Calculated maximum atomic spin moment, density of states near the Fermi level and work function for single layers that contain sulfur

Values of maximum atomic spin moment, density of states near the Fermi level and work function for 8 single layers that contain sulfur are given below. They were computed with Quantum ESPRESSO 7.5 using PBE.

| crystal | max. spin moment of an atom (μB) | DOS within 0.2 eV of the Fermi level (states/eV per atom) | work function (eV) |
|---|---|---|---|
| NbCrS4 | 0.86 | 0.360 | 5.92 |
| VPtSe2S2 | 1.14 | 0.373 | 5.56 |
| CoSb2S4 | 0.98 | 0.416 | 4.83 |
| Mn2SeS2 | 3.57 | 0.459 | 5.53 |
| HfVSe2S2 | 1.14 | 0.467 | 5.66 |
| V2Se3S | 0.74 | 0.488 | 5.04 |
| Cr2SeS2 | 2.72 | 0.670 | 5.15 |
| Fe2SeS2 | 0.87 | 1.035 | 5.09 |

Maximum atomic spin moment and work function show no clear relation in this table. The largest maximum atomic spin moment in the table is that of Mn2SeS2 (3.57 μB), the smallest that of V2Se3S (0.74 μB).